Table 1 gives calculated values of density and lattice parameter a for 9 crystals of space group Pm-3m that contain nitrogen. The calculations used PBEsol and were run in GPAW. Mean atomic masses are fixed by the composition. They do not depend on the calculations.

| crystal | density (g/cm³) | mean atomic mass (u) | a (Å) |
|---|---|---|---|
| Be3NF3 | 3.35 | 14.01 | 3.65 |
| Mn3AlN | 6.56 | 41.16 | 3.74 |
| ScAl3N4 | 4.11 | 22.74 | 4.19 |
| HfCr3N4 | 8.44 | 48.81 | 4.25 |
| ScGa3N4 | 6.40 | 38.77 | 4.32 |
| Hf3InN4 | 12.37 | 88.29 | 4.56 |
| ScIn3N4 | 7.58 | 55.68 | 4.60 |
| Ba3AsN | 5.34 | 100.18 | 5.38 |
| Ba3SbN | 5.58 | 109.55 | 5.46 |

Where the mean atomic mass is higher, the lattice parameter a is usually larger as well. Mn3AlN runs against this tendency when compared with ScAl3N4. Its mean atomic mass is higher, with 41.16 u as opposed to 22.74 u. Its lattice parameter a, however, is smaller, with 3.74 Å as opposed to 4.19 Å. Ba3SbN shows the largest lattice parameter a in the table, with 5.46 Å. Be3NF3 lies at the other end, with 3.65 Å. A single element is replaced by the next one down its group in the series ScAl3N4 4.19 Å, ScGa3N4 4.32 Å, ScIn3N4 4.60 Å. Each replacement raises the lattice parameter a.